### Electron affinity and surface energy in films with (110) faces

The table below lists 18 films with (110) faces. For each crystal it gives the electron affinity and surface energy. All values were calculated with PBEsol in the unnamed code.

```
crystal        crystal structure    film  electron affinity (eV)  surface energy (J/m²)
GaAlP2(110)                I-42d   5.8 Å                     5.2                  1.002
AlAs(110)            zinc blende   6.0 Å                     5.1                  0.865
In2PN(110)                Pmc2_1  16.6 Å                     4.8                  0.674
BeSnP2(110)                I-42d   3.8 Å                     4.5                  0.831
Mg2As2O7(110)               C2/m  15.3 Å                     4.2                  0.570
SiGeO4(110)               C222_1  15.0 Å                     4.1                  0.950
CuBSe2(110)                I-42d   7.4 Å                     4.1                  0.351
Pb5Te4Se(110)             I4/mmm   9.6 Å                     3.8                  0.223
ScInN2(110)               P4/mmm  11.4 Å                     3.8                  1.044
GaAlN2(110)               P4/mmm   4.1 Å                     3.3                  1.245
CuI(110)             zinc blende  10.5 Å                     3.0                  0.164
MgF2(110)                 rutile   9.8 Å                     2.9                  0.679
Sr2SnO4(110)                Cmce  10.4 Å                     2.9                  1.216
Na2PS3(110)                 C2/m  11.1 Å                     2.2                  0.179
LaTaO4(110)               Cmc2_1   7.6 Å                     1.9                  0.969
LaH3(110)                  Fm-3m  11.7 Å                     1.9                  0.863
LiH(110)               rock salt   4.2 Å                     1.4                  0.858
KF(110)                rock salt  15.0 Å                     0.8                  0.424
```

Which crystal has the largest electron affinity? The answer is GaAlP2(110), with 5.2 eV. The smallest electron affinity is found for KF(110), with 0.8 eV. The surface energy and the electron affinity do not follow each other in any clear way. Knowing one does not tell you the other in this table. Look at AlAs(110) and LiH(110). They nearly share the same surface energy: 0.865 J/m² against 0.858 J/m². But the electron affinity of AlAs(110) is 5.1 eV, while that of LiH(110) is 1.4 eV.